We consider 9 crystals of the CsCl type. Their Fermi velocity and density of states near the Fermi level were calculated at the PW91 level with GPAW and are listed in the table. All structures used here were relaxed beforehand with PBEsol. Unlike the other columns, the mean atomic mass is fixed by the formula and was not calculated.

| crystal | mean Fermi velocity (×10⁵ m/s) | DOS within 0.2 eV of the Fermi level (states/eV per atom) | mean atomic mass (u) |
|---|---|---|---|
| FePt | 3.27 | 1.303 | 125 |
| HfCu | 2.64 | 1.429 | 121 |
| MnW | 2.94 | 1.498 | 119 |
| InSb | 11.26 | 0.579 | 118 |
| GaSb | 12.79 | 0.520 | 96 |
| CoPd | 2.47 | 1.578 | 83 |
| ZrCu | 3.07 | 1.315 | 77 |
| CoCu | 3.30 | 0.849 | 61 |
| AlFe | 3.23 | 1.065 | 41 |

The Fermi velocity and the density of states near the Fermi level broadly move in opposite directions: a higher Fermi velocity usually goes with a lower density of states near the Fermi level. Compared with AlFe, FePt has a higher Fermi velocity (3.27 ×10⁵ m/s versus 3.23 ×10⁵ m/s) but a density of states near the Fermi level that is higher (1.303 states/eV per atom versus 1.065 states/eV per atom), contrary to the general tendency. Among these crystals, CoPd has the highest density of states near the Fermi level, 1.578 states/eV per atom, and GaSb the lowest, 0.520 states/eV per atom. The Fermi velocity hardly distinguishes FePt from CoCu, with 3.27 ×10⁵ m/s and 3.30 ×10⁵ m/s. Their densities of states near the Fermi level, however, are 1.303 states/eV per atom and 0.849 states/eV per atom.